The table lists the electron affinity, ionisation energy and minimum direct gap of 13 films that contain magnesium, calculated with PBEsol in CP2K. All calculations used structures relaxed beforehand with r2SCAN.

```
crystal           crystal structure    film  electron affinity (eV)  ionisation energy (eV)  minimum direct gap (eV)
MgHf2O5(001)                   Cmcm   5.2 Å                   2.202                   5.482                      3.6
Li2MgZrO4(100)                I-4m2  10.5 Å                   2.319                   5.383                      3.1
BaMgC2O6(11-20)                R-3m   5.0 Å                   2.630                   6.536                      3.9
MgZnTe2(11-20)                 P3m1   6.6 Å                   3.326                   5.613                      2.3
MgZn4S5(11-20)                  R3m   5.8 Å                   3.510                   6.157                      2.6
Mg3SnPb2Se6(010)               C2/m  12.4 Å                   3.543                   4.286                      0.7
MgCdTe2(11-20)                  R3m   6.9 Å                   3.562                   5.490                      1.9
Sr2MgWO6(100)                  I4/m  11.0 Å                   3.640                   5.546                      1.9
MgZnO2(11-20)                   R3m   6.5 Å                   3.719                   5.579                      1.9
MgHfIn2O6(11-20)              P-3m1   7.0 Å                   4.111                   5.924                      1.8
MgZn2O3(010)                   Imm2  19.4 Å                   4.849                   6.249                      1.4
MgTaNbO6(100)               P-42_1m   7.1 Å                   5.234                   8.020                      2.8
MgBi2O6(100)               P4_2/mnm   9.7 Å                   7.299                   7.760                      0.5
```

BaMgC2O6(11-20) has the largest minimum direct gap (3.9 eV) and MgBi2O6(100) the smallest minimum direct gap (0.5 eV). In most cases, the larger the minimum direct gap, the smaller the electron affinity. The trend does not hold for MgTaNbO6(100) and Mg3SnPb2Se6(010), among others: MgTaNbO6(100) has the larger minimum direct gap of the two (2.8 eV against 0.7 eV) but a larger electron affinity (5.234 eV against 3.543 eV).